The density and lattice parameter a were calculated for 10 crystals of space group P3m1 that contain sulfur. The method is r2SCAN+D3(BJ). The program is GPAW. The column for mean atomic mass follows directly from each formula.

```
crystal     mean atomic mass (u)  density (g/cm³)  a (Å)
ZnBeS2                     34.63              3.4   3.60
ZrSeS                      67.42              4.6   3.73
TiSnSe3S                   72.59              5.2   3.65
Mo2TeSeS2                  77.10              6.3   3.29
TiMoTe2S2                  77.19              5.8   3.43
Nb2TeSe2S                  83.90              6.2   3.47
HfTiTeSe2S                 90.66              6.2   3.67
HfWSe2S2                   97.40              7.6   3.41
TaNbTe2S2                  98.86              7.1   3.50
Re2TeSeS2                 107.19              9.0   3.29
```

The lattice parameter a and the density tend to move in opposite directions. A larger lattice parameter a mostly goes with a lower density. HfTiTeSe2S is an exception. Its lattice parameter a is larger than that of ZnBeS2 (3.67 Å against 3.60 Å). But its density is higher: 6.2 g/cm³ against 3.4 g/cm³. The mean lattice parameter a is 3.44 Å for the crystals that contain tellurium. There are 6 of them. The mean for all other crystals is 3.60 Å.